Films that contain carbon, computed band gap, electron affinity and surface energy

The table below lists the band gap, electron affinity and surface energy of 8 films that contain carbon, calculated with PBEsol in VASP 6.6.1.

```
crystal         crystal structure    film  band gap (eV)  electron affinity (eV)  surface energy (J/m²)
KLaC2O6(010)                 C2/m  10.1 Å          3.519                    2.73                   0.72
HfC(110)              zinc blende   3.5 Å          0.630                    3.19                   2.10
CaC2(010)                    C2/c   6.1 Å          1.660                    3.23                   0.96
TiSiC2(11-20)              P6_3mc   6.3 Å          0.698                    3.53                   2.00
CO2(0001)                  P3_121   4.6 Å          5.395                    3.86                  -0.73
Si2Ge2SnC(100)               Imm2   3.8 Å          0.798                    4.16                   0.90
Si4GeC(100)                  Imm2   3.6 Å          0.204                    4.18                   0.97
Si9C(11-20)                   R3m   3.7 Å          0.627                    4.56                   0.93
```

Of the crystals in the table, CO2(0001) has the largest band gap (5.395 eV) and Si4GeC(100) the smallest (0.204 eV). On the whole, the band gap is smaller where the surface energy is higher, though the tendency is not strict.

The tendency does not hold for HfC(110) and Si4GeC(100). Although the surface energy of HfC(110) is higher (2.10 J/m², compared with 0.97 J/m²), its band gap of 0.630 eV is larger than the 0.204 eV of Si4GeC(100). Of the crystals in the table, 4 contain silicon. Their mean band gap is 0.582 eV, while that of the other crystals is 2.801 eV.